## Calculated maximum atomic spin moment, density of states near the Fermi level and degree of spin polarisation near the Fermi level of crystals of four elements

I calculated the maximum atomic spin moment, density of states near the Fermi level and degree of spin polarisation near the Fermi level of 19 crystals of four elements with PBEsol, using GPAW, and put the results in the table below. The structures were relaxed beforehand with rev-vdW-DF2, not with the method used for these values.

\begin{tabular}{lrrr}
\hline
crystal & max. spin moment of an atom (μB) & DOS within 0.2 eV of the Fermi level (states/eV per atom) & degree of spin polarisation (\%) \\
\hline
FeC2S2N2 (C2/m) & 3.274 & 0.48 & 88.7 \\
FeNiP2S6 (C2) & 3.052 & 0.43 & 77.2 \\
VPt2Se3S3 (P3m1) & 1.240 & 0.29 & 72.4 \\
VSnSe2S2 (P-3m1) & 1.119 & 0.28 & 70.7 \\
PdReSe2S2 (P3m1) & 0.665 & 0.59 & 66.3 \\
ReSnSeS3 (P3m1) & 0.713 & 0.47 & 62.0 \\
ReSnSe2S2 (P3m1) & 0.719 & 0.43 & 48.1 \\
HfVSe2S2 (P-3m1) & 1.053 & 0.32 & 46.7 \\
ZrReSnSe6 (P3m1) & 0.781 & 0.36 & 45.0 \\
VWSe3S (P3m1) & 0.685 & 0.35 & 40.7 \\
MnWP2Br2 (P-6m2) & 4.227 & 0.38 & 40.2 \\
FePdAsCl (Pmm2) & 2.772 & 0.86 & 39.4 \\
FeNiAsCl (Pmm2) & 2.445 & 0.98 & 38.0 \\
FeReSe2S2 (P3m1) & 1.344 & 0.83 & 35.8 \\
CoSbSO2 (Pmm2) & 1.669 & 0.41 & 34.5 \\
CoNiSbI (P3m1) & 1.688 & 0.80 & 29.1 \\
Ti2Si3Sn2C3 (P3m1) & 0.287 & 0.58 & 10.5 \\
ReWTeSe3 (P3m1) & 0.272 & 0.53 & 10.2 \\
Mn2As3P2Cl3 (P31m) & 3.877 & 0.17 & 5.0 \\
\hline
\end{tabular}

MnWP2Br2 has the largest maximum atomic spin moment in the table at 4.227 μB, and ReWTeSe3 has the smallest maximum atomic spin moment at 0.272 μB. For these entries the density of states near the Fermi level and the maximum atomic spin moment look unrelated, at least without a clear trend one way or the other. I get a mean maximum atomic spin moment of 3.719 μB for the 3 crystals that contain phosphorus and 1.295 μB for all others.